Effective hole mass, effective electron mass and band gap across sheets that contain bromine

The table lists effective hole mass, effective electron mass and band gap for 6 sheets that contain bromine, calculated with PBE+D3(BJ) in GPAW.

```json
[
  {"crystal": "GaAgBr4", "form": "2 layers", "hole mass (mₑ)": 0.96, "electron mass (mₑ)": 0.51, "band gap (eV)": 1.2},
  {"crystal": "Sb2IBrO2", "form": "single layer", "hole mass (mₑ)": 0.41, "electron mass (mₑ)": 0.22, "band gap (eV)": 1.2},
  {"crystal": "ScNbBr2N2", "form": "single layer", "hole mass (mₑ)": 0.29, "electron mass (mₑ)": 0.19, "band gap (eV)": 0.9},
  {"crystal": "ZrBrN", "form": "2 layers", "hole mass (mₑ)": 0.50, "electron mass (mₑ)": 0.32, "band gap (eV)": 1.8},
  {"crystal": "AgSbBr4", "form": "2 layers", "hole mass (mₑ)": 1.36, "electron mass (mₑ)": 0.43, "band gap (eV)": 1.4},
  {"crystal": "Bi2I3Br3", "form": "2 layers", "hole mass (mₑ)": 1.66, "electron mass (mₑ)": 0.42, "band gap (eV)": 2.5}
]
```

Of all entries, GaAgBr4 shows the largest effective electron mass (0.51 mₑ) and ScNbBr2N2 the smallest (0.19 mₑ). As a rule, the effective electron mass is larger in crystals whose effective hole mass is larger. An exception: Bi2I3Br3 has a larger effective hole mass than GaAgBr4 (1.66 mₑ, 0.96 mₑ), while its effective electron mass of 0.42 mₑ is smaller than the 0.51 mₑ of GaAgBr4.